### A survey of volume per atom, density and maximum atomic spin moment in crystals that contain chromium

The table summarizes PBEsol results from GPAW for the volume per atom, density and maximum atomic spin moment of 10 crystals that contain chromium. The mean atomic mass in the table requires no calculation, since it follows from the formula.

| crystal | structure | volume per atom (Å³) | mean atomic mass (u) | density (g/cm³) | max. spin moment of an atom (μB) |
|---|---|---|---|---|---|
| Nb2Cr2C3 | I4/mmm | 10.8 | 46.55 | 7.2 | 0.6 |
| Cr3Ag2TeSe4S2 | P3 | 18.2 | 73.28 | 6.7 | 0.7 |
| Ti2CrSiC4 | P3m1 | 11.6 | 27.98 | 4.0 | 1.7 |
| NbCrRu4N6 | P-3m1 | 9.5 | 52.77 | 9.2 | 1.8 |
| Ba2VCrS6 | P-3m1 | 21.0 | 57.00 | 4.5 | 2.0 |
| ScCrH2 | Pmmm | 10.0 | 24.74 | 4.1 | 2.2 |
| Cr2HgS4 | spinel | 18.8 | 61.83 | 5.5 | 2.7 |
| CrCuTeSe | P3m1 | 18.7 | 80.53 | 7.2 | 2.8 |
| CrAgTeSe | R3m | 26.2 | 91.61 | 5.8 | 2.9 |
| CrCdTeS | P3m1 | 20.9 | 81.02 | 6.4 | 3.0 |

Among these crystals, CrAgTeSe has the largest volume per atom at 26.2 Å³, while NbCrRu4N6 has the smallest at 9.5 Å³. There is a general trend for the mean atomic mass to be higher where the volume per atom is larger. Ba2VCrS6 does not fit this tendency: its volume per atom is larger than that of CrCuTeSe (21.0 Å³ against 18.7 Å³), yet its mean atomic mass is lower (57.00 u against 80.53 u). The mean volume per atom is 21.0 Å³ among the 4 crystals that contain tellurium and 13.6 Å³ among the rest.